## Computed minimum optical phonon frequency, Debye temperature, mean nearest-neighbour distance and density of selected crystals of four elements

The following table gives calculated minimum optical phonon frequency, Debye temperature, mean nearest-neighbour distance and density for 9 crystals of four elements. The calculations used PET-MAD-S 1.6 and were carried out with UPET.

```
crystal      structure  min. optical phonon at Γ (cm⁻¹)  elastic Debye temperature (K)  mean nearest-neighbour distance (Å)  density (g/cm³)
Al2In4SbP5          Cm                               35                         304.63                               2.4858              4.3
Ga2CuSbS2        I-4m2                               66                         304.37                               2.3867              4.9
GaIn4As3P2        Imm2                               48                         267.91                               2.5534              5.2
Li2LuBiS4         C2/m                               61                         283.61                               2.6902              5.4
Cd4TeSe2S           Cm                               30                         177.56                               2.6270              5.4
ZnHgSeS            R3m                               34                         204.88                               2.4197              6.4
Ba3HfSn2O9       P-3m1                              101                         504.68                               2.2403              7.5
Ta2Mo2Si7Ge       P4mm                               86                         595.05                               2.6019              8.2
PdPt3Si2Ge2         Pm                               38                         292.59                               2.4458             11.8
```

As a tendency, the minimum optical phonon frequency is higher for crystals whose Debye temperature is higher. Al2In4SbP5 and Li2LuBiS4 run against the tendency: with a Debye temperature of 304.63 K against 283.61 K, Al2In4SbP5 has the higher Debye temperature, whereas its minimum optical phonon frequency, 35 cm⁻¹ against 61 cm⁻¹, is lower. The mean Debye temperature is 242.61 K for the 4 crystals that contain sulfur and 392.97 K for the rest of the table.